### Films that contain titanium compared by work function, mean nearest-neighbour distance and density of states near the Fermi level

The table below lists the work function, mean nearest-neighbour distance and density of states near the Fermi level of 12 films that contain titanium, all calculated with PBE in CP2K 2026.2.

| crystal | crystal structure | film | work function (eV) | mean nearest-neighbour distance (Å) | DOS within 0.2 eV of the Fermi level (states/eV per atom) |
|---|---|---|---|---|---|
| TiC(001) | rock salt | 12.9 Å | 4.5 | 2.124 | 0.14 |
| TiN(001) | rock salt | 10.6 Å | 2.9 | 2.080 | 0.43 |
| HfTi2N3(001) | Immm | 18.3 Å | 3.2 | 2.128 | 0.43 |
| TiAl2(001) | – | 12 Å, Al at the surface | 4.2 | 2.715 | 0.47 |
| TiGe2(010) | Fddd | 13.0 Å | 4.6 | 2.635 | 0.49 |
| TiTaSiGe(100) | Pmn2_1 | 5.2 Å | 4.4 | 2.535 | 0.92 |
| TiAlCo2(110) | – | 8 Å, Ti at the surface | 4.5 | 2.437 | 0.93 |
| TiSe(001) | Pnma | 12.3 Å | 4.0 | 2.538 | 1.21 |
| Ti2HgSn(110) | – | 7 Å, Hg at the surface | 4.3 | 2.877 | 1.37 |
| TiNb2Mo(010) | – | 9 Å, Ti at the surface | 4.6 | 2.759 | 1.41 |
| TiMo(110) | – | 9 Å, Ti at the surface | 4.7 | 2.698 | 1.76 |
| ZrTi2(10-10) | P6/mmm | 8.1 Å | 3.4 | 2.743 | 1.77 |

Crystals with a higher density of states near the Fermi level mostly have a larger mean nearest-neighbour distance as well, although this is a tendency rather than a strict rule. Compare TiAlCo2(110) with TiAl2(001). Although TiAlCo2(110) has the higher density of states near the Fermi level of the two (0.93 states/eV per atom against 0.47 states/eV per atom), its mean nearest-neighbour distance of 2.437 Å is smaller than the 2.715 Å of TiAl2(001). No crystal in the table exceeds ZrTi2(10-10) in density of states near the Fermi level (1.77 states/eV per atom), and none falls below TiC(001) (0.14 states/eV per atom).